On the band gaps of crystals with the rock-salt structure

In this section we turn to 9 crystals with the rock-salt structure, whose band gaps were calculated with rSCAN using Quantum ESPRESSO 7.5 and are set out in the table below. The geometries on which these values rest were obtained earlier by relaxation with r2SCAN. The column of mean atomic masses is derived from the formulae and does not depend on the calculations.

```
crystal  band gap (eV)  mean atomic mass (u)
CuO              0.000                 39.77
CaO              4.243                 28.04
SrO              3.810                 51.81
CsF              6.021                 75.95
AgBr             1.167                 93.89
RbO              0.000                 50.73
MgO              5.625                 20.15
KS               0.000                 35.58
ZnO              1.563                 40.69
```

In this table the mean atomic mass does not follow the band gap in any evident manner. In the series MgO 5.625 eV, CaO 4.243 eV, SrO 3.810 eV, where only one element changes as one moves down a group of the periodic table, the band gap falls at each step.